Calculated formation energy and mean nearest-neighbour distance for 11 crystals of space group P4/mmm that contain oxygen (SevenNet-0, SevenNet). The column of mean atomic mass was worked out from the formulae, not calculated.

```
crystal    formation energy (eV/atom)  mean nearest-neighbour distance (Å)  mean atomic mass (u)
LiTi2AlO6                       −2.29                               2.0547                 22.57
HfPbSO2                         −2.03                               2.3344                 89.95
CaTi2PbO6                       −2.72                               2.1113                 43.90
ZrNbPb2O6                       −2.18                               2.2291                 69.45
TiPbSO2                         −1.77                               2.2393                 63.83
LaYGa2O6                        −2.56                               2.0947                 46.33
Ag6BrClO2                       −0.23                               2.4207                 79.46
MgPb3O4                         −1.31                               2.2533                 88.74
Mg2ScNbO6                       −2.38                               2.0912                 28.25
Sr2InAgO4                       −1.81                               2.2219                 57.74
Ce2InRuO6                       −1.97                               2.1717                 59.21
```

Where the mean nearest-neighbour distance is larger, the formation energy tends to be higher as well. Against the trend, CaTi2PbO6 has a formation energy of −2.72 eV/atom, lower than the −2.29 eV/atom of LiTi2AlO6, even though its mean nearest-neighbour distance of 2.1113 Å is larger than the 2.0547 Å of LiTi2AlO6. The same happens with HfPbSO2 against TiPbSO2. HfPbSO2 shows the larger mean nearest-neighbour distance, 2.3344 Å to 2.2393 Å, while its formation energy of −2.03 eV/atom is lower than the −1.77 eV/atom of TiPbSO2.